**Calculated Young's modulus and Debye temperature for crystals that contain titanium**

Below are the Young's modulus and Debye temperature of 10 crystals that contain titanium. None of these values is measured: each was calculated with MACE-MPA-0, using MACE 0.3.16.

| crystal | structure | Young's modulus (GPa) | elastic Debye temperature (K) |
|---|---|---|---|
| TiCr2Mo3N6 | P-31m | 503.69 | 791.5 |
| TiNbCN | P4mm | 389.14 | 729.2 |
| Hf4Ti4CN7 | Amm2 | 379.45 | 588.4 |
| TiAl2Co | P4/mmm | 209.90 | 573.0 |
| Sr2TiIrO6 | P4/mmm | 195.05 | 475.1 |
| Ti4Ni2PdPtSi4 | Pm | 215.72 | 472.8 |
| Ba2TiRuO6 | C2/m | 164.61 | 440.7 |
| TiCoPtRu | Pmmm | 273.14 | 409.0 |
| Ti2Ta2AlRu5 | Amm2 | 250.57 | 396.4 |
| Ti2AlNiCu12 | Fmm2 | 127.71 | 355.1 |

- The Young's modulus ranges from 127.71 GPa for Ti2AlNiCu12 to 503.69 GPa for TiCr2Mo3N6.
- There is a general tendency for the Young's modulus to rise with the Debye temperature: a higher Debye temperature mostly goes with a higher Young's modulus.
- TiAl2Co and TiCoPtRu go against this tendency. The Debye temperature is higher for TiAl2Co (573.0 K) than for TiCoPtRu (409.0 K), whereas the Young's modulus of TiAl2Co, 209.90 GPa, is lower than that of TiCoPtRu, 273.14 GPa.
- Sr2TiIrO6 and Ti2Ta2AlRu5 also go against the trend. The Debye temperature of Sr2TiIrO6 is higher than that of Ti2Ta2AlRu5 (475.1 K and 396.4 K respectively), but the Young's modulus of Sr2TiIrO6, at 195.05 GPa, is lower than the 250.57 GPa found for Ti2Ta2AlRu5.